### Silicon-doped crystals that contain aluminium, calculated distance to the site's neighbours, substitution energy and change in volume per atom

Calculated values (LDA, CP2K) of the distance to the site's neighbours, substitution energy and change in volume per atom are tabulated for 12 silicon-doped crystals that contain aluminium.

```json
[
  {"crystal": "Al3BAs2P2", "crystal structure": "P3m1", "defect": "Si-doped, cell of 32 atoms", "mean distance to neighbours (Å)": 2.2520, "substitution energy (eV)": -0.687, "change in volume (%)": 2.598},
  {"crystal": "AlBSb2", "crystal structure": "R3m", "defect": "Si-doped, cell of 28 atoms", "mean distance to neighbours (Å)": 2.6575, "substitution energy (eV)": -0.501, "change in volume (%)": 3.065},
  {"crystal": "YAl2", "crystal structure": "cubic Laves", "defect": "Si-doped, cell of 24 atoms", "mean distance to neighbours (Å)": 2.7292, "substitution energy (eV)": -0.113, "change in volume (%)": -0.991},
  {"crystal": "AlIn3BiAs3", "crystal structure": "Amm2", "defect": "Si-doped, cell of 32 atoms", "mean distance to neighbours (Å)": 2.5072, "substitution energy (eV)": 0.225, "change in volume (%)": -2.341},
  {"crystal": "Al2Ga3As2P3", "crystal structure": "R3m", "defect": "Si-doped, cell of 30 atoms", "mean distance to neighbours (Å)": 2.3594, "substitution energy (eV)": 1.431, "change in volume (%)": -0.264},
  {"crystal": "Al2SbAs", "crystal structure": "C222", "defect": "Si-doped, cell of 24 atoms", "mean distance to neighbours (Å)": 2.5205, "substitution energy (eV)": 1.653, "change in volume (%)": -0.440},
  {"crystal": "Al4Sb2AsP", "crystal structure": "R3m", "defect": "Si-doped, cell of 32 atoms", "mean distance to neighbours (Å)": 2.4228, "substitution energy (eV)": 1.751, "change in volume (%)": 0.416},
  {"crystal": "AlGaInP3", "crystal structure": "P3m1", "defect": "Si-doped, cell of 36 atoms", "mean distance to neighbours (Å)": 2.2998, "substitution energy (eV)": 1.841, "change in volume (%)": -0.302},
  {"crystal": "Al4TeSeS2", "crystal structure": "P3m1", "defect": "Si-doped, cell of 32 atoms", "mean distance to neighbours (Å)": 2.3167, "substitution energy (eV)": 1.918, "change in volume (%)": -0.571},
  {"crystal": "AlGa4P5", "crystal structure": "R3m", "defect": "Si-doped, cell of 30 atoms", "mean distance to neighbours (Å)": 2.3698, "substitution energy (eV)": 2.353, "change in volume (%)": 0.693},
  {"crystal": "Al2CdS4", "crystal structure": "spinel", "defect": "Si-doped, cell of 28 atoms", "mean distance to neighbours (Å)": 2.4137, "substitution energy (eV)": 2.509, "change in volume (%)": -0.043},
  {"crystal": "AlCuSe2", "crystal structure": "I-42d", "defect": "Si-doped, cell of 32 atoms", "mean distance to neighbours (Å)": 2.4414, "substitution energy (eV)": 2.517, "change in volume (%)": 0.554}
]
```

- Distance to the site's neighbours: maximum for Si-doped YAl2 (2.7292 Å), minimum for Si-doped Al3BAs2P2 (2.2520 Å).
- The substitution energy is of no clear help in judging the distance to the site's neighbours for these crystals.
- The 5 crystals that contain phosphorus have a mean distance to the site's neighbours of 2.3408 Å, the others one of 2.5123 Å.